## Formation energy and mean nearest-neighbour distance computed for crystals of three elements

For 12 crystals of three elements, the table reports the formation energy and mean nearest-neighbour distance, computed at the PET-OMat-S level in UPET.

```json
[
  {"crystal": "In4SbN3", "structure": "P3m1", "formation energy (eV/atom)": 0.12, "mean nearest-neighbour distance (Å)": 2.276},
  {"crystal": "CoPt2Si6", "structure": "Immm", "formation energy (eV/atom)": -0.45, "mean nearest-neighbour distance (Å)": 2.371},
  {"crystal": "CrCuS2", "structure": "P-3m1", "formation energy (eV/atom)": -0.45, "mean nearest-neighbour distance (Å)": 2.456},
  {"crystal": "Al2CoPt", "structure": "Pmc2_1", "formation energy (eV/atom)": -0.61, "mean nearest-neighbour distance (Å)": 2.458},
  {"crystal": "Ti3TaSi8", "structure": "Cm", "formation energy (eV/atom)": -0.50, "mean nearest-neighbour distance (Å)": 2.504},
  {"crystal": "Na2NiCl4", "structure": "Pbam", "formation energy (eV/atom)": -1.43, "mean nearest-neighbour distance (Å)": 2.520},
  {"crystal": "ZrHf7Si8", "structure": "C2", "formation energy (eV/atom)": -0.83, "mean nearest-neighbour distance (Å)": 2.576},
  {"crystal": "Ni2Ir3Ru", "structure": "P3m1", "formation energy (eV/atom)": 0.05, "mean nearest-neighbour distance (Å)": 2.581},
  {"crystal": "Ga2FeTe4", "structure": "P-42m", "formation energy (eV/atom)": -0.18, "mean nearest-neighbour distance (Å)": 2.629},
  {"crystal": "Y2PN", "structure": "P4/mmm", "formation energy (eV/atom)": -1.40, "mean nearest-neighbour distance (Å)": 2.669},
  {"crystal": "Ti2AlBi", "structure": "Pmma", "formation energy (eV/atom)": -0.07, "mean nearest-neighbour distance (Å)": 2.870},
  {"crystal": "Mg3Cd3Sb4", "structure": "P-42m", "formation energy (eV/atom)": -0.05, "mean nearest-neighbour distance (Å)": 2.917}
]
```

Within the present data, the mean nearest-neighbour distance gives little indication of the formation energy. A similar mean nearest-neighbour distance does not imply a similar formation energy: Ti3TaSi8 (2.504 Å, -0.50 eV/atom) and Na2NiCl4 (2.520 Å, -1.43 eV/atom) are an example. In4SbN3 shows the highest formation energy in the set, 0.12 eV/atom, while Na2NiCl4 shows the lowest, -1.43 eV/atom.